**Calculated density, transverse speed of sound and elastic constant C44 of crystals of two elements**

We report the density, transverse speed of sound and elastic constant C44 of 7 crystals of two elements, calculated at the PBEsol level with VASP 6.6.1.

| crystal | structure | density (g/cm³) | transverse speed of sound (km/s) | C44 (GPa) |
|---|---|---|---|---|
| GdPt3 | Cu3Au type | 18.150 | 2.1 | 95.7 |
| HfOs | CsCl type | 18.349 | 2.6 | 113.8 |
| ZnRh | CsCl type | 10.609 | 2.8 | 120.3 |
| TiMo3 | P4/mmm | 9.132 | 3.2 | 76.6 |
| FeCo3 | Cu3Au type | 9.135 | 3.3 | 148.3 |
| NaH | rock salt | 1.449 | 3.8 | 22.4 |
| NbSi2 | I4/mmm | 5.702 | 4.9 | 188.0 |

On the whole, the data show an inverse tendency, with a lower transverse speed of sound mostly found alongside a higher density. Comparing HfOs with GdPt3 illustrates a departure from the trend. With a density of 18.349 g/cm³ against 18.150 g/cm³, HfOs might be expected to follow the pattern, yet its transverse speed of sound of 2.6 km/s is higher than the 2.1 km/s found for GdPt3.